The table below lists the elastic constant C11 and volume per atom of 12 crystals of space group F-43m, and every value in it was calculated with LDA in VASP.

\begin{tabular}{lrr}
\hline
crystal & C11 (GPa) & volume per atom (Å³) \\
\hline
Be5Pt & 429.5 & 8.5 \\
Be5Pd & 371.6 & 8.5 \\
FeCoRuSi & 370.2 & 11.4 \\
TiNiWMo & 312.6 & 13.9 \\
NbNiWMo & 279.8 & 14.6 \\
Zn4TeO7 & 175.2 & 12.8 \\
Zn4SeO7 & 162.2 & 12.0 \\
MgZrTlIr & 159.7 & 17.6 \\
InAgAuPd & 152.2 & 16.5 \\
MnCoAgSn & 151.3 & 14.5 \\
Li2AlPd & 104.2 & 13.3 \\
Li2PdSb & 100.3 & 15.2 \\
\hline
\end{tabular}

As a rule of thumb for this table, a higher elastic constant C11 mostly comes with a smaller volume per atom, even if not every pair of crystals follows it. Not every pair follows the trend, however. TiNiWMo has a higher elastic constant C11 than Zn4SeO7, with 312.6 GPa compared with 162.2 GPa, but its volume per atom of 13.9 Å³ is larger than the 12.0 Å³ of Zn4SeO7. Two crystals can be alike in one property and quite different in another. Zn4SeO7 and MgZrTlIr have nearly the same elastic constant C11, 162.2 GPa and 159.7 GPa, but their volume per atom differs clearly, at 12.0 Å³ and 17.6 Å³.

As a rule, volumes from LDA are slightly smaller than measured values, so the densities are a little too high.